Calculated mean nearest-neighbour distance, elastic constant C13 and density for a set of crystals of space group P4/nmm

Below are PBE values of mean nearest-neighbour distance, elastic constant C13 and density for 9 crystals of space group P4/nmm, obtained with Quantum ESPRESSO.

\begin{tabular}{lrrr}
\hline
crystal & mean nearest-neighbour distance (Å) & C13 (GPa) & density (g/cm³) \\
\hline
CoCu & 2.47 & 143 & 8.9 \\
ScInN2 & 2.25 & 123 & 6.4 \\
YInN2 & 2.30 & 110 & 6.9 \\
CoAg & 2.57 & 107 & 9.6 \\
LaClO & 2.66 & 50 & 5.3 \\
LaZnPO & 2.44 & 43 & 5.7 \\
LiBeP & 2.34 & 24 & 2.0 \\
LiBeAs & 2.44 & 21 & 3.5 \\
LaIO & 2.77 & 2 & 5.3 \\
\hline
\end{tabular}

Crystals with a higher density mostly have a higher elastic constant C13 as well. One departure: CoAg exceeds ScInN2 in density (9.6 g/cm³ against 6.4 g/cm³), while its elastic constant C13 of 107 GPa is lower than the 123 GPa of ScInN2. Crystals that contain lanthanum (3 in total) average 32 GPa in elastic constant C13, the others 88 GPa.